Listed below are 13 crystals of space group P3m1 together with their density and c-axis phonon-limited hole mobility at 300 K, as calculated in VASP at the r2SCAN level. The mobility also draws on other calculations: HSE06 bands from VASP, and GGA electron–phonon couplings from Quantum ESPRESSO.

| crystal | density (g/cm³) | c-axis phonon-limited hole mobility at 300 K (cm²/(V s)) |
|---|---|---|
| AlIn2Sb3 | 5.18 | 327.6 |
| MgSnPbS3 | 5.38 | 273.0 |
| Al2BAs3 | 4.03 | 145.2 |
| AlIn2As3 | 5.02 | 116.9 |
| Al2GaP3 | 2.94 | 82.5 |
| AlIn2P3 | 4.05 | 64.9 |
| Al2BP3 | 2.49 | 61.7 |
| MgCdSnS3 | 4.65 | 52.9 |
| Zn2TeSe | 5.47 | 43.2 |
| AlGaTlP3 | 4.84 | 29.0 |
| YAgS2 | 4.65 | 24.6 |
| Cd3Se2S | 5.26 | 14.0 |
| Mg2TeSe | 3.56 | 3.1 |

Across the table, the c-axis phonon-limited hole mobility at 300 K does not follow the density in any clear way. Although MgSnPbS3 and Zn2TeSe are almost matched in density (5.38 g/cm³ versus 5.47 g/cm³), they are well apart in c-axis phonon-limited hole mobility at 300 K (273.0 cm²/(V s) versus 43.2 cm²/(V s)).